Young's modulus and Fermi velocity for a set of crystals of space group I4/mmm

Below are calculated values of the Young's modulus and Fermi velocity for 13 crystals of space group I4/mmm. The method is r2SCAN, and the program is VASP.

| crystal | Young's modulus (GPa) | mean Fermi velocity (×10⁵ m/s) |
|---|---|---|
| WGe2 | 368 | 4.678 |
| TaAl3 | 274 | 3.379 |
| V2Al | 244 | 2.988 |
| V2Ga | 234 | 2.894 |
| V2In | 227 | 3.799 |
| HfAl3 | 221 | 6.936 |
| V2Sn | 200 | 3.363 |
| AlCu2 | 135 | 11.073 |
| Si | 129 | 18.583 |
| HfH2 | 73 | 5.273 |
| Au2Sn | 54 | 11.211 |
| InAu2 | 37 | 12.008 |
| Cd | 32 | 14.442 |

The Young's modulus of WGe2 is 368 GPa, the highest in the table. The Young's modulus of Cd is 32 GPa, the lowest. Crystals with a higher Fermi velocity mostly have a lower Young's modulus. There are exceptions. WGe2 does not fit the pattern when set beside V2Ga. Its Fermi velocity is higher (4.678 ×10⁵ m/s against 2.894 ×10⁵ m/s). Its Young's modulus is higher (368 GPa against 234 GPa).